**Young's modulus and volume per atom of crystals that contain phosphorus**

This table holds Young's modulus and volume per atom for 12 crystals that contain phosphorus. The calculations used PET-OMat-S as implemented in UPET. Whether every crystal here can be made is not clear from these calculations. Some are hypothetical.

```
crystal        structure  Young's modulus (GPa)  volume per atom (Å³)
InBPN                R3m                  168.4                 14.11
B3SbAsP             Imm2                  244.1                 14.57
TaW2MoP4            Amm2                  332.5                 14.91
Zr2PN               R-3m                  260.2                 15.23
TaP              WC type                  312.9                 15.94
Al3P2N            Cmc2_1                  148.8                 16.62
AlIn2P2N            P3m1                   92.8                 20.97
Ga6AsP5             C222                  116.9                 21.32
AlGa2In2P5            Cm                  100.5                 22.91
TiAlInP3            P3m1                   61.7                 22.96
Al3In3Sb2AsP3       Pmm2                   73.2                 26.70
BaSrIn4P4          P-3m1                   79.9                 27.80
```

The Young's modulus is highest for TaW2MoP4, with 332.5 GPa, and lowest for TiAlInP3, with 61.7 GPa. In most cases, the crystal with the larger volume per atom has the lower Young's modulus.

TaP is an exception. Its volume per atom is larger than that of InBPN (15.94 Å³ against 14.11 Å³), but its Young's modulus is higher (312.9 GPa against 168.4 GPa). BaSrIn4P4 and TiAlInP3 break the trend too. The volume per atom is 27.80 Å³ for BaSrIn4P4 and 22.96 Å³ for TiAlInP3, so it is larger for BaSrIn4P4. The Young's modulus is 79.9 GPa for BaSrIn4P4 and 61.7 GPa for TiAlInP3, so BaSrIn4P4's Young's modulus is higher. Of the crystals, 6 contain indium. Their mean Young's modulus is 96.1 GPa, against 235.9 GPa for the others.